Each of the 9 crystals of space group P-4m2 below appears with its elastic constant C11, band gap and formation energy. The values come from calculations with PBEsol in VASP.

```
crystal,C11 (GPa),band gap (eV),formation energy (eV/atom)
Ga3InN4,318.2,0.862,-0.44
In2BiAs,71.0,0.000,-0.03
ZrTiCo2Bi2,218.4,0.929,-0.42
HfTaC2,307.1,0.000,-0.21
In2BiSb,63.6,0.000,0.00
In2SbN,33.7,0.000,0.25
Ge3Pb,93.3,0.000,0.19
Al3CuP2S2,155.5,1.155,-0.69
In2BiP,75.8,0.000,0.01
```

Crystals with a higher elastic constant C11 tend to have a lower formation energy. Compare HfTaC2 with Al3CuP2S2: the elastic constant C11 of HfTaC2, 307.1 GPa, exceeds that of Al3CuP2S2, 155.5 GPa, yet the formation energy of HfTaC2, -0.21 eV/atom, is higher than the -0.69 eV/atom of Al3CuP2S2. Ga3InN4 has the highest elastic constant C11 in the table, 318.2 GPa, and In2SbN the lowest, 33.7 GPa. Down one group of the periodic table, with only one element changing, the elastic constant C11 falls at each step: In2BiP 75.8 GPa, In2BiAs 71.0 GPa, In2BiSb 63.6 GPa.